The table below lists the band gap and birefringence of 13 crystals of space group P6_3/mmc. I calculated all values with PBE in Quantum ESPRESSO.

| crystal | band gap (eV) | birefringence, extraordinary less ordinary index |
|---|---|---|
| K2CO3 | 3.3 | -0.139 |
| LiAgF2 | 1.7 | -0.088 |
| YAuO2 | 2.8 | -0.082 |
| AlInO3 | 2.2 | -0.055 |
| MgO | 3.3 | 0.011 |
| RbF | 4.9 | 0.018 |
| CsCaBr3 | 4.2 | 0.028 |
| NaCl | 4.7 | 0.034 |
| Li3P | 0.7 | 0.036 |
| CsCdBr3 | 2.9 | 0.075 |
| AlN | 3.3 | 0.112 |
| CaS | 2.8 | 0.156 |
| LiO | 2.1 | 0.329 |

The birefringence and the band gap do not appear to be related in any clear way here. The birefringence ranges from -0.139 for K2CO3 up to 0.329 for LiO. The band gaps here come from PBE, which usually gives smaller values than measurement.